### Calculated effective electron mass and minimum direct gap of crystals that contain sodium

Below you will find 10 crystals that contain sodium, each with its effective electron mass and minimum direct gap. These numbers were calculated, not measured: the method is PBEsol, and the program is CP2K 2026.2. Before these calculations, the crystal structures had been relaxed with a different method, r2SCAN.

```
crystal,structure,electron mass (mₑ),minimum direct gap (eV)
Na4SeSO8,F222,0.64,3.841
Na2AsPH8O10,Pm,0.63,4.331
Na2WSnO6,R-3,0.58,3.052
Na2SO4,Fddd,0.53,5.193
NaLiH2S2,Pm,0.46,3.172
BaNaTiNbO6,F-43m,0.45,1.570
Na3YBr6,Fm-3m,0.40,3.033
NaAgH2S2,Pm,0.26,1.508
NaAuBr2,R-3m,0.23,0.739
NaScSn2O6,P4/mmm,0.23,2.230
```

- On average, the effective electron mass is 0.51 mₑ for the 6 crystals that contain oxygen and 0.34 mₑ for the remaining ones.
- There is a tendency here: a larger effective electron mass usually goes along with a larger minimum direct gap.
- The trend is not followed by Na4SeSO8 and Na2SO4. The effective electron mass of Na4SeSO8 is larger (0.64 mₑ, against 0.53 mₑ for Na2SO4), while the minimum direct gap of Na4SeSO8, at 3.841 eV, is smaller than the 5.193 eV of Na2SO4.